For 8 crystals with the cubic perovskite structure, the table gives volume per atom and formation energy as calculated with PET-OMat-S in UPET. The mean atomic mass follows directly from each formula.

| crystal | volume per atom (Å³) | mean atomic mass (u) | formation energy (eV/atom) |
|---|---|---|---|
| CuPbH3 | 10.7 | 54.75 | 0.36 |
| LuFeTe3 | 27.3 | 122.72 | −0.01 |
| TlGeI3 | 41.6 | 131.54 | −0.51 |
| NaGeI3 | 41.6 | 95.26 | −0.66 |
| PrFeS3 | 18.9 | 58.59 | −0.94 |
| CsGeI3 | 43.5 | 117.25 | −0.95 |
| KCdI3 | 43.1 | 106.44 | −0.97 |
| CsSrI3 | 54.4 | 120.25 | −1.77 |

In most cases, the crystals with the higher formation energy have the smaller volume per atom. One exception is TlGeI3. Its formation energy is higher than that of PrFeS3, −0.51 eV/atom against −0.94 eV/atom, but its volume per atom is larger, 41.6 Å³ against 18.9 Å³. PrFeS3 and CsGeI3 have nearly the same formation energy, −0.94 eV/atom and −0.95 eV/atom, but clearly different volumes per atom, 18.9 Å³ and 43.5 Å³. The volume per atom ranges from 10.7 Å³ for CuPbH3 to 54.4 Å³ for CsSrI3. The mean volume per atom is 44.8 Å³ among the 5 crystals that contain iodine and 19.0 Å³ among the rest.